This entry collects 9 crystals of three elements. For each one, the elastic constant C44, density and elastic constant C12 were calculated with MACE-MPA-0, and the runs were done in MACE 0.3.16.

```
crystal,C44 (GPa),density (g/cm³),C12 (GPa)
KPbBr3 (cubic perovskite),3.16,3.781,8.22
CrSbO3 (R32),16.35,5.753,162.57
Sn4SeS7 (R3m),22.37,4.427,20.72
LiZnP (half-Heusler),45.61,3.600,42.27
CaMn2Ga2 (I4/mmm),47.47,5.170,50.39
Mn2InAu (P4/mmm),55.84,10.234,97.94
ZrZnSi (P-62m),85.62,6.073,87.11
Ta3CrN4 (R-3m),101.73,13.218,219.43
MnFePt6 (P4/mmm),110.16,17.606,192.49
```

The density spans a range from 3.600 g/cm³ for LiZnP up to 17.606 g/cm³ for MnFePt6, which mark the lowest and highest values in the set. Crystals with a higher density tend to have a higher elastic constant C12 as well, though the trend has exceptions. The trend does not hold for KPbBr3 compared with LiZnP. Although KPbBr3 has the higher density, 3.781 g/cm³ against 3.600 g/cm³, its elastic constant C12 of 8.22 GPa is lower than the 42.27 GPa of LiZnP. Averaged over the 3 crystals that contain manganese, the density is 11.003 g/cm³, compared with 6.142 g/cm³ for the rest.